## Outward shift of the neighbours and maximum shift of a host atom of scandium vacancies in crystals that contain nitrogen

Below are 12 scandium vacancies in crystals that contain nitrogen. For each, the table gives outward shift of the neighbours and maximum shift of a host atom, calculated with PET-OMat-S in UPET.

| crystal | crystal structure | defect | mean outward shift of neighbours (Å) | max. shift of a host atom (Å) |
|---|---|---|---|---|
| Sc4AlN5 | R-3m | Sc vacancy (site 2 of 2), cell of 39 atoms | 0.11 | 0.117 |
| ScAlInN3 | P3m1 | Sc vacancy, cell of 23 atoms | 0.11 | 0.122 |
| Sc6AlInN8 | P2/m | Sc vacancy (site 1 of 4), cell of 31 atoms | 0.13 | 0.132 |
| Sc8N5 | R-3m | Sc vacancy (site 3 of 4), cell of 51 atoms | 0.13 | 0.135 |
| YSc6InN8 | Cmmm | Sc vacancy (site 2 of 2), cell of 31 atoms | 0.14 | 0.144 |
| Y2ScInN4 | R-3m | Sc vacancy, cell of 31 atoms | 0.16 | 0.163 |
| Sc6InN7 | R-3m | Sc vacancy (site 1 of 3), cell of 41 atoms | 0.16 | 0.170 |
| Y2Sc5N7 | R-3m | Sc vacancy (site 3 of 3), cell of 41 atoms | 0.18 | 0.178 |
| YSc5N6 | C2/m | Sc vacancy (site 1 of 3), cell of 23 atoms | 0.17 | 0.191 |
| YSc2InN4 | I-4m2 | Sc vacancy (site 1 of 2), −0.75% biaxial strain in the (001) plane, cell of 39 atoms | 0.20 | 0.234 |
| YSc3In2N6 | Pmm2 | Sc vacancy (site 1 of 3), cell of 23 atoms | 0.20 | 0.261 |
| Sc2GaN3 | P3m1 | Sc vacancy (site 1 of 4), cell of 35 atoms | 0.27 | 0.336 |

Of all the crystals here, the Sc vacancy in Sc2GaN3 has the largest maximum shift of a host atom. Its value is 0.336 Å. The smallest maximum shift of a host atom is that of the Sc vacancy in Sc4AlN5, 0.117 Å. Look at maximum shift of a host atom and outward shift of the neighbours side by side. A larger maximum shift of a host atom usually comes with a larger outward shift of the neighbours. One exception is the Sc vacancy in YSc5N6 compared with the Sc vacancy in Y2Sc5N7. The maximum shift of a host atom of the Sc vacancy in YSc5N6 is larger (0.191 Å against 0.178 Å). Its outward shift of the neighbours, 0.17 Å, is still smaller than the 0.18 Å of the Sc vacancy in Y2Sc5N7. Of the crystals listed, 3 contain aluminium. On average their maximum shift of a host atom is 0.124 Å, against 0.201 Å for the rest.